Point defects in crystals that contain antimony: maximum gap near the Fermi level and outward shift of the neighbours

Calculated with rev-vdW-DF2 in VASP 6.6.1, the maximum gap near the Fermi level and outward shift of the neighbours of 7 point defects in crystals that contain antimony are set out below.

```
crystal,crystal structure,defect,max. gap near the Fermi level (eV),mean outward shift of neighbours (Å)
SbSI,Pnma,"S vacancy, cell of 23 atoms",1.37,-0.148
GeBiSbSe4,R3m,"Se vacancy (next to 3 Sb), cell of 27 atoms",0.36,-0.096
Ge2SbAsTe5,P3m1,"Te vacancy (next to 3 Ge and 3 Sb), cell of 35 atoms",0.29,-0.079
Ge2Sb2Te5,P-3m1,"Ge-on-Sb antisite, cell of 36 atoms",0.30,-0.054
GeBi3SbTe7,P3m1,"Te-on-Bi antisite (site 1 of 3), cell of 36 atoms",0.28,-0.037
GeSb2S4,R3m,"Ge-on-Sb antisite (site 2 of 2), cell of 28 atoms",0.30,-0.033
GeSb2Se4,R3m,"Sb vacancy (site 2 of 2), cell of 27 atoms",0.26,-0.011
```

The values of outward shift of the neighbours span the interval between the S vacancy in SbSI, with -0.148 Å, and the Sb vacancy in GeSb2Se4, with -0.011 Å. There is a general tendency for a larger outward shift of the neighbours to be accompanied by a smaller maximum gap near the Fermi level. One departure from the tendency involves the Ge-on-Sb antisite in GeSb2S4 and the Te vacancy in Ge2SbAsTe5. Although the Ge-on-Sb antisite in GeSb2S4 has the larger outward shift of the neighbours of the two, at -0.033 Å against -0.079 Å, its maximum gap near the Fermi level of 0.30 eV is larger than the 0.29 eV of the Te vacancy in Ge2SbAsTe5.